PBEsol calculations in the unnamed plane-wave code give the effective hole mass, formation energy and density of the 7 crystals of 5 elements listed here.

\begin{tabular}{lrrrr}
\hline
crystal & structure & hole mass (mₑ) & formation energy (eV/atom) & density (g/cm³) \\
\hline
Rb2Pb2IBr2Cl3 & Pmm2 & 0.208 & -1.371 & 4.15 \\
Cs4GeSnI7Cl5 & P1 & 0.786 & -1.256 & 4.32 \\
Zn3Al3Sb2AsSe3 & Cm & 0.198 & -0.427 & 4.66 \\
Zn3Ga3SbAs2S3 & Cm & 0.141 & -0.472 & 4.87 \\
MgZnAlCuTe4 & I-4 & 0.312 & -0.437 & 5.01 \\
Sc2AlGa4InO12 & P1 & 5.096 & -2.393 & 5.11 \\
CsLiTaNbO6 & R3m & 1.700 & -2.499 & 6.32 \\
\hline
\end{tabular}

The effective hole mass mostly falls as the formation energy rises: a higher formation energy tends to mean a smaller effective hole mass. Compare Cs4GeSnI7Cl5 with Rb2Pb2IBr2Cl3: formation energy -1.256 eV/atom against -1.371 eV/atom, effective hole mass 0.786 mₑ against 0.208 mₑ. The formation energy of Cs4GeSnI7Cl5 is higher, and still its effective hole mass is larger. For the 3 crystals that contain zinc, the mean effective hole mass is 0.217 mₑ. For the rest it is 1.948 mₑ. The effective hole mass ranges from 0.141 mₑ for Zn3Ga3SbAs2S3 to 5.096 mₑ for Sc2AlGa4InO12. Calculations of this kind do not show whether all these crystals can be made. Some exist only on paper.